### Table of Debye temperature and volume per atom for crystals that contain hafnium

This table records the Debye temperature and volume per atom calculated for 6 crystals that contain hafnium. SIESTA was used with RPBE throughout. As is usual for RPBE, the calculated volumes tend to be slightly larger than measured ones, so the densities are slightly low.

```
crystal             elastic Debye temperature (K)  volume per atom (Å³)
HfNbC2 (P4/mmm)                               623                  12.1
HfN (NiAs type)                               447                  12.5
BaSrHfTiO6 (F-43m)                            527                  13.9
Hf2SN2 (P6_3/mmc)                             369                  14.6
HfN (wurtzite)                                281                  15.1
Ba2Hf2S3O3 (Fmmm)                             383                  20.3
```

Where the volume per atom was larger, the Debye temperature was usually lower. One counterexample was BaSrHfTiO6, whose volume per atom of 13.9 Å³ was larger than that of HfN (NiAs type), at 12.5 Å³. Its Debye temperature, 527 K, was nevertheless higher than the 447 K found for HfN (NiAs type). The calculated volume per atom was largest for Ba2Hf2S3O3 (20.3 Å³) and smallest for HfNbC2 (12.1 Å³).